Crystals of space group P4/nmm that contain nitrogen: calculated lattice parameter c and mean nearest-neighbour distance

The table below lists lattice parameter c and mean nearest-neighbour distance for 8 crystals of space group P4/nmm that contain nitrogen. All values were calculated with HSE06 in the unnamed plane-wave code.

```
crystal  c (Å)  mean nearest-neighbour distance (Å)
TaAlN     9.49                                 2.33
TiTa2N   11.30                                 2.21
TaCrN     7.36                                 2.10
TiMo2N   10.70                                 2.18
Lu2BiN    8.90                                 2.45
TiV2N    10.05                                 2.09
TaNbN     7.94                                 2.22
ZrTaN     7.76                                 2.13
```

Across these crystals, the mean nearest-neighbour distance gives little guide to the lattice parameter c. The lattice parameter c ranges from 7.36 Å for TaCrN to 11.30 Å for TiTa2N.